Listed here are 8 crystals that contain selenium together with their bulk modulus, Young's modulus and transverse speed of sound. All values were obtained from PBE+D3(BJ) calculations carried out in the unnamed code.

```
crystal,structure,bulk modulus (GPa),Young's modulus (GPa),transverse speed of sound (km/s)
FeSe2,Pnnm,131.35,240.3,3.70
PtSe2,Pa-3,123.66,99.1,1.90
TaSe2,Pa-3,113.96,94.1,1.97
PtTeSe,P3m1,75.03,105.7,2.02
CdSe,NiAs type,67.70,39.1,1.42
CdSe,wurtzite,49.90,36.8,1.55
HgSe,wurtzite,48.02,33.1,1.23
NaAsSe2,R-3m,47.07,74.0,2.51
```

Of the crystals listed, FeSe2 has the highest Young's modulus, at 240.3 GPa, and HgSe has the lowest, at 33.1 GPa. In most cases, a crystal with a higher transverse speed of sound than another also has the higher Young's modulus of the two. Against this tendency, the Young's modulus of NaAsSe2 is lower than that of PtSe2, 74.0 GPa as opposed to 99.1 GPa, even though NaAsSe2 has the higher transverse speed of sound of the two (2.51 km/s as opposed to 1.90 km/s).